Computed substitution energy, change in volume per atom and distance to the site's neighbours for platinum-doped crystals that contain palladium

What follows is a table of 14 platinum-doped crystals that contain palladium with their substitution energy, change in volume per atom and distance to the site's neighbours, each value calculated with PET-OMat-S in UPET.

```
crystal     crystal structure                                                                defect  substitution energy (eV)  change in volume (%)  mean distance to neighbours (Å)
FeAuPd6                P4/mmm                                            Pt-doped, cell of 32 atoms                       0.2                  −0.5                            2.806
AuPd                     R-3m  Pt-doped, −0.5% biaxial strain in the (0001) plane, cell of 32 atoms                       0.3                  −0.2                            2.825
Ti2Pd                  I4/mmm                                            Pt-doped, cell of 27 atoms                      −0.8                  −0.1                            2.743
In7Pd3                  Im-3m                                            Pt-doped, cell of 40 atoms                      −0.2                  −0.1                            2.841
Pd                        fcc                                            Pt-doped, cell of 27 atoms                      −0.1                   0.0                            2.788
SrZrGa4Pd4               P4mm                                            Pt-doped, cell of 30 atoms                      −0.4                   0.0                            2.579
SrPd2Ge2               I4/mmm                                            Pt-doped, cell of 25 atoms                      −0.2                   0.0                            2.535
AlPd                    P2_13                                            Pt-doped, cell of 32 atoms                      −0.4                   0.0                            2.810
ZrPd7As2               I4/mmm                                            Pt-doped, cell of 30 atoms                      −0.3                   0.0                            2.854
TaPd3                  I4/mmm                                            Pt-doped, cell of 36 atoms                      −0.4                   0.1                            2.804
CoPdIr2Si8               Cmmm                                            Pt-doped, cell of 24 atoms                       0.1                   0.4                            2.512
BePdF6                    R-3                                            Pt-doped, cell of 32 atoms                      −0.4                   0.5                            1.967
FePd                     R-3m                                            Pt-doped, cell of 32 atoms                      −0.6                   0.8                            2.740
CuPd                CsCl type                                            Pt-doped, cell of 32 atoms                       0.5                   1.1                            2.673
```

Of all the crystals in the table, Pt-doped CuPd has the highest substitution energy, at 0.5 eV, while Pt-doped Ti2Pd has the lowest, at −0.8 eV. Between the substitution energy and the change in volume per atom I can see no clear relation in this table. All defects here are neutral, with energies given for atoms exchanged with the pure elements.